# Calculated Debye temperature and volume per atom for crystals that contain phosphorus

Below are the Debye temperature and volume per atom for 11 crystals that contain phosphorus, calculated with MACE-MPA-0 as implemented in MACE 0.3.16.

<table>
<tr><th>crystal</th><th>structure</th><th>elastic Debye temperature (K)</th><th>volume per atom (Å³)</th></tr>
<tr><td>Mg3Sb2P4</td><td>P-43m</td><td>236.36</td><td>25.534</td></tr>
<tr><td>Al2GaIn2P5</td><td>Cm</td><td>377.32</td><td>22.988</td></tr>
<tr><td>WP</td><td>WC type</td><td>446.36</td><td>14.384</td></tr>
<tr><td>Ga3CuP2Te2</td><td>P-4m2</td><td>272.93</td><td>24.340</td></tr>
<tr><td>Sr2ZrHfP4</td><td>P-1</td><td>358.85</td><td>23.000</td></tr>
<tr><td>Al6AsP2N3</td><td>P3m1</td><td>508.45</td><td>15.475</td></tr>
<tr><td>GaIn2Bi2P</td><td>I-4m2</td><td>159.71</td><td>32.673</td></tr>
<tr><td>GaIn3SbP3</td><td>R3m</td><td>257.94</td><td>27.319</td></tr>
<tr><td>CaMgZr2P4</td><td>P4/mmm</td><td>455.42</td><td>19.660</td></tr>
<tr><td>GaIn6P7</td><td>R3</td><td>292.25</td><td>25.839</td></tr>
<tr><td>InBAsP</td><td>Pm</td><td>266.29</td><td>19.473</td></tr>
</table>

As a rough rule in this table, the volume per atom is smaller for crystals whose Debye temperature is higher, although not every pair follows it. This does not hold for Sr2ZrHfP4 and InBAsP: the Debye temperature of Sr2ZrHfP4 is higher (358.85 K compared with 266.29 K), but its volume per atom is larger, 23.000 Å³ against 19.473 Å³. Splitting the table, the 5 crystals that contain gallium come to a mean volume per atom of 26.632 Å³, and the others to 19.588 Å³.